Results for crystals of four elements: effective electron mass and transverse speed of sound

For 9 crystals of four elements, I calculated the effective electron mass and transverse speed of sound with PBE+D3(BJ), using CP2K 2026.2. The values are collected below.

```
crystal     structure  electron mass (mₑ)  transverse speed of sound (km/s)
CsRbGeF6        F-43m                0.70                               1.3
Cd6Te4SeS          P3                0.06                               1.5
Cd3HgSe2S2       Pmm2                0.04                               1.6
Cs5KTe2H2      I4/mmm                0.41                               1.6
K2AlInTe4       I-42m                0.31                               1.8
GaCu2BSe4         I-4                0.10                               2.5
AlGaSbAs          R3m                0.08                               2.7
AlGaInP3         Imm2                0.15                               3.3
AlBSbAs           R3m                0.32                               3.4
```

I see no clear relation between the effective electron mass and the transverse speed of sound in this table.